The table gives the maximum atomic spin moment, distance to the site's neighbours, gap between filled and empty levels and change in volume per atom of 7 point defects in crystals that contain sulfur, all of which I computed at the r2SCAN level using the unnamed code.

| crystal | crystal structure | defect | max. spin moment of an atom (μB) | mean distance to neighbours (Å) | gap between filled and empty levels (eV) | change in volume (%) |
|---|---|---|---|---|---|---|
| RuS2 | Pnnm | Mn-doped, cell of 24 atoms | 1.2 | 2.309 | 0.6 | -0.77 |
| Mg2ZnSe2S | Cmc2_1 | Cu-doped, cell of 48 atoms | 0.4 | 2.370 | 0.1 | -0.21 |
| ZnS | wurtzite | 5.56% Cr | 3.5 | 2.387 | 0.0 | 0.48 |
| Ga2S3 | Cc | As-doped, cell of 40 atoms | 0.4 | 2.427 | 0.5 | 0.84 |
| Ge2Se3S | C2 | 8.33% As | 0.3 | 2.438 | 1.0 | -0.90 |
| MgS | P6_3mc | Li-doped, cell of 48 atoms | 0.2 | 2.461 | 0.0 | -0.10 |
| NaCrS2 | R-3m | I-doped, cell of 28 atoms | 3.0 | 2.824 | 0.0 | 4.02 |

As a rule, though not without exceptions, the crystals with a larger change in volume per atom are those whose gap between filled and empty levels is smaller. Compare As-doped Ga2S3 and Li-doped MgS. The change in volume per atom of As-doped Ga2S3 is larger (0.84 % against -0.10 %), but its gap between filled and empty levels is larger (0.5 eV against 0.0 eV), contrary to the tendency.